# Table of density of states near the Fermi level and lattice parameter a for crystals of space group I-4m2 that contain carbon

Calculations with r2SCAN in the unnamed plane-wave code were carried out for 10 crystals of space group I-4m2 that contain carbon, and the resulting density of states near the Fermi level and lattice parameter a are collected in the table. Unlike the other columns, the mean atomic mass is taken from the formula rather than from the calculations.

| crystal | DOS within 0.2 eV of the Fermi level (states/eV per atom) | a (Å) | mean atomic mass (u) |
|---|---|---|---|
| NbVC | 0.822 | 4.2711 | 52 |
| Ti2Mo2CN | 0.801 | 4.2334 | 52 |
| Ta2Ge2SnC | 0.570 | 3.8660 | 106 |
| TiWC | 0.501 | 4.2514 | 81 |
| ZrTi2WC4 | 0.308 | 4.4291 | 52 |
| Ge2SnPb2C | 0.231 | 4.1826 | 115 |
| SiC | 0.222 | 3.0021 | 20 |
| Si2Sn3C | 0.053 | 4.0280 | 71 |
| Ge4C | 0.039 | 3.7015 | 61 |
| Si5C | 0.033 | 3.5805 | 25 |

Lattice parameter a and density of states near the Fermi level follow each other loosely: the crystals with a larger lattice parameter a are mostly those with a higher density of states near the Fermi level. Exceptions exist, such as ZrTi2WC4 compared with Ti2Mo2CN. The lattice parameter a of ZrTi2WC4 (4.4291 Å) is larger than that of Ti2Mo2CN (4.2334 Å), but its density of states near the Fermi level (0.308 states/eV per atom) is lower than 0.801 states/eV per atom. Similar lattice parameter a does not mean similar density of states near the Fermi level here: Ti2Mo2CN and Ge2SnPb2C are at 4.2334 Å and 4.1826 Å in lattice parameter a, but at 0.801 states/eV per atom and 0.231 states/eV per atom in density of states near the Fermi level.